# Computed elastic constant C11, elastic constant C33, mean nearest-neighbour distance and shear modulus of crystals that contain titanium

This table covers 16 crystals that contain titanium. For each crystal it gives elastic constant C11, elastic constant C33, mean nearest-neighbour distance and shear modulus, as calculated with PET-OMAD-S in UPET.

<table>
<tr><th>crystal</th><th>structure</th><th>C11 (GPa)</th><th>C33 (GPa)</th><th>mean nearest-neighbour distance (Å)</th><th>shear modulus (GPa)</th></tr>
<tr><td>TiRuWC</td><td>P-6m2</td><td>448.0</td><td>469.63</td><td>2.24</td><td>93.05</td></tr>
<tr><td>TiAlC2</td><td>P4/mmm</td><td>403.1</td><td>410.39</td><td>2.14</td><td>83.13</td></tr>
<tr><td>TiO2</td><td>I4_1/amd</td><td>359.6</td><td>196.76</td><td>1.93</td><td>54.05</td></tr>
<tr><td>TiAl2Ru3</td><td>P-3m1</td><td>331.7</td><td>335.48</td><td>2.58</td><td>93.28</td></tr>
<tr><td>TiNb2Ru3</td><td>P4/mmm</td><td>329.2</td><td>305.68</td><td>2.67</td><td>67.62</td></tr>
<tr><td>Ti3AlN4</td><td>P3m1</td><td>322.2</td><td>265.92</td><td>1.94</td><td>78.35</td></tr>
<tr><td>Ti2Nb3Si3</td><td>P6_3/mcm</td><td>271.0</td><td>280.79</td><td>2.58</td><td>57.10</td></tr>
<tr><td>Ti2CuRu</td><td>P4/mmm</td><td>267.2</td><td>192.85</td><td>2.63</td><td>65.32</td></tr>
<tr><td>TiMoSeS</td><td>P3m1</td><td>239.2</td><td>326.79</td><td>2.45</td><td>102.03</td></tr>
<tr><td>TiTaAl5W</td><td>P4/mmm</td><td>191.3</td><td>196.30</td><td>2.74</td><td>70.41</td></tr>
<tr><td>TiNbAl4Cu2</td><td>P-4m2</td><td>178.2</td><td>226.03</td><td>2.69</td><td>54.26</td></tr>
<tr><td>TiTaNbAl5</td><td>P4/mmm</td><td>175.8</td><td>205.89</td><td>2.77</td><td>70.20</td></tr>
<tr><td>Ti2NbAl10W3</td><td>P4mm</td><td>175.1</td><td>224.36</td><td>2.71</td><td>55.84</td></tr>
<tr><td>Hf3TiH8</td><td>I4/mmm</td><td>160.8</td><td>135.80</td><td>1.96</td><td>18.94</td></tr>
<tr><td>Zr3TiH8</td><td>I4/mmm</td><td>156.5</td><td>133.38</td><td>1.97</td><td>18.32</td></tr>
<tr><td>TiCdBi2</td><td>R3m</td><td>59.0</td><td>50.32</td><td>2.85</td><td>7.13</td></tr>
</table>

Of the crystals in the table, TiRuWC has the highest elastic constant C33, at 469.63 GPa. The lowest elastic constant C33 belongs to TiCdBi2, at 50.32 GPa. A higher elastic constant C33 mostly goes with a higher shear modulus. This is a tendency, not a strict rule. The tendency fails for Ti2Nb3Si3 and TiTaAl5W. The elastic constant C33 is 280.79 GPa for Ti2Nb3Si3 and 196.30 GPa for TiTaAl5W. The shear modulus is 57.10 GPa for Ti2Nb3Si3 and 70.41 GPa for TiTaAl5W, so that of Ti2Nb3Si3 is lower. TiNbAl4Cu2 and Ti2CuRu likewise run against the tendency. The elastic constant C33 of TiNbAl4Cu2, 226.03 GPa, is higher than that of Ti2CuRu, 192.85 GPa. The shear modulus of TiNbAl4Cu2, 54.26 GPa, is still lower than that of Ti2CuRu, 65.32 GPa. Crystals that contain ruthenium number 4. Their elastic constant C33 averages 325.91 GPa. The rest average 221.06 GPa.